Crystals of space group P-1 that contain selenium: band gap, lattice parameter c and lattice parameter b

Below are 18 crystals of space group P-1 that contain selenium. For each one, the table shows the band gap, lattice parameter c and lattice parameter b that come out of our PBEsol calculations in VASP.

\begin{tabular}{lrrr}
\hline
crystal & band gap (eV) & c (Å) & b (Å) \\
\hline
Rh2SbSe8 & 0.00 & 6.21 & 6.151 \\
RhSb2Se8 & 0.00 & 6.60 & 6.267 \\
SiGeSn2Se8 & 0.00 & 7.08 & 6.482 \\
Ta2NbWSe8 & 0.00 & 7.29 & 6.728 \\
Sn3TeSeS2 & 0.00 & 7.90 & 7.819 \\
TaVSe5 & 0.00 & 7.90 & 7.155 \\
Pt2Te3Se & 0.00 & 7.95 & 6.472 \\
Tl2SnSe3 & 0.58 & 7.98 & 7.164 \\
PdPtSe2S2 & 0.39 & 8.04 & 5.651 \\
PdPt3Se4S4 & 0.60 & 8.16 & 5.653 \\
Na2SnSe3 & 1.08 & 8.32 & 6.933 \\
Tl2SiSe3 & 1.39 & 8.43 & 6.592 \\
Na2ZrSe3 & 1.16 & 8.45 & 6.865 \\
TiSnSe4O12 & 2.65 & 8.53 & 6.721 \\
K2SnSe3 & 1.61 & 8.67 & 7.561 \\
WSe3 & 0.00 & 9.34 & 6.273 \\
CsSb2Se4 & 0.80 & 9.67 & 7.088 \\
Na5H7Se4O18 & 3.31 & 9.86 & 7.300 \\
\hline
\end{tabular}

- For Na2ZrSe3 we find a lattice parameter c of 8.45 Å and a band gap of 1.16 eV. For TiSnSe4O12 the lattice parameter c is about the same, 8.53 Å, but the band gap is clearly different, 2.65 eV.
- Lattice parameter c and band gap tend to move together here: a larger lattice parameter c usually comes with a larger band gap.
- WSe3 breaks this: its lattice parameter c is 9.34 Å against 8.16 Å for PdPt3Se4S4, so it has the larger lattice parameter c, yet its band gap of 0.00 eV is smaller than the 0.60 eV of PdPt3Se4S4.
- Averaging the band gap over the 3 crystals that contain sodium gives 1.85 eV. Over the remaining crystals it gives 0.53 eV.

These results leave open whether every crystal in the list can be made, and some of them exist only on paper.